Crystals that contain hafnium: heat capacity at 300 K, mean nearest-neighbour distance and linear thermal expansion coefficient at 300 K

The table lists 7 crystals that contain hafnium with their heat capacity at 300 K, mean nearest-neighbour distance and linear thermal expansion coefficient at 300 K. We calculate all values with PET-OMAD-S in UPET 0.3.1.

```
crystal        structure  isobaric heat capacity at 300 K (J/(K·mol of atoms))  mean nearest-neighbour distance (Å)  linear thermal expansion at 300 K (×10⁻⁶/K)
ZrHfCo4Si4          Cmmm                                                  21.5                               2.3452                                         8.14
HfNiSn      half-Heusler                                                  23.9                               2.6165                                         8.36
HfS2              P2_1/c                                                  22.7                               2.5226                                         6.15
HfPdRuSi2          I-4m2                                                  22.2                               2.4595                                         8.88
HfO2            I4_1/amd                                                  19.4                               2.0465                                         2.71
Hf3TaB8           P6/mmm                                                  16.9                               2.0169                                         6.62
Hf2TiN3           I4/mmm                                                  19.3                               2.1645                                         5.03
```

The mean nearest-neighbour distance of HfNiSn is 2.6165 Å. This is the largest value here. The smallest value belongs to Hf3TaB8, at 2.0169 Å. As a rule, a higher heat capacity at 300 K comes with a larger mean nearest-neighbour distance. The rule is a tendency, not a law. An exception is HfO2 against Hf2TiN3: HfO2 has the higher heat capacity at 300 K of the two (19.4 J/(K·mol of atoms) against 19.3 J/(K·mol of atoms)), yet its mean nearest-neighbour distance of 2.0465 Å is smaller than that of Hf2TiN3 (2.1645 Å).